Computed minimum direct gap, volume per atom and density for crystals of two elements

The following table gives the minimum direct gap, volume per atom and density for 8 crystals of two elements. Every entry is the result of an optB88-vdW calculation performed with CP2K.

```
crystal     structure  minimum direct gap (eV)  volume per atom (Å³)  density (g/cm³)
NaH          P6_3/mmc                    4.274                  16.6              1.2
Li2O     antifluorite                    5.401                   8.2              2.0
TiCl4            C2/c                    2.333                  24.4              2.6
GaP          wurtzite                    1.237                  21.1              4.0
ZrI4             P2/c                    1.857                  41.9              4.7
SnO            P4/nmm                    1.993                  19.6              5.7
SnTe        rock salt                    0.249                  34.3              6.0
HfO2         I4_1/amd                    4.832                  13.9              8.4
```

The minimum direct gap ranges from 0.249 eV for SnTe to 5.401 eV for Li2O. A larger volume per atom goes, in most cases, with a smaller minimum direct gap. A counterexample: TiCl4 (volume per atom 24.4 Å³, minimum direct gap 2.333 eV) and GaP (volume per atom 21.1 Å³, minimum direct gap 1.237 eV). The volume per atom of TiCl4 is larger, yet its minimum direct gap is larger.